In this experiment the volume per atom, minimum optical phonon frequency and density of 14 crystals that contain caesium were computed with MACE-MPA-0, and MACE 0.3.16 was used for all runs. The table collects the results.

| crystal | structure | volume per atom (Å³) | min. optical phonon at Γ (cm⁻¹) | density (g/cm³) |
|---|---|---|---|---|
| CsCuH4SO5 | Cm | 13.97 | -68.3 | 3.096 |
| CsLuHf2O6 | Pmm2 | 15.39 | -28.1 | 8.209 |
| CsNbO3 | R3m | 15.98 | 144.4 | 5.692 |
| CsTiCuN2 | P-4m2 | 18.39 | 57.2 | 4.918 |
| CsLiNb2S6 | R32 | 22.44 | -153.1 | 3.833 |
| CsCN | Amm2 | 26.82 | 76.2 | 3.280 |
| CsNaCd8As6 | Pmmm | 27.80 | -73.7 | 5.618 |
| CsNa2As | Heusler | 28.65 | 73.6 | 3.677 |
| CsErSe4 | P4/nbm | 29.65 | 39.9 | 5.750 |
| CsAgO | Cmcm | 30.72 | 25.8 | 4.626 |
| Cs2Tl2Br3Cl3 | Fmm2 | 39.46 | -29.1 | 4.295 |
| CsGeI2Br | P4/mmm | 41.22 | -117.8 | 4.345 |
| CsNaSe | half-Heusler | 42.23 | 63.7 | 3.078 |
| Cs2AgSbI6 | P4/mmm | 45.82 | 10.5 | 4.555 |

The highest minimum optical phonon frequency in this set belongs to CsNbO3 (144.4 cm⁻¹) and the lowest to CsLiNb2S6 (-153.1 cm⁻¹). For this set of crystals, knowing the minimum optical phonon frequency says little about the volume per atom.

In the phonon table, negative frequencies stand for imaginary ones. An imaginary frequency means that the structure is not stable in this form.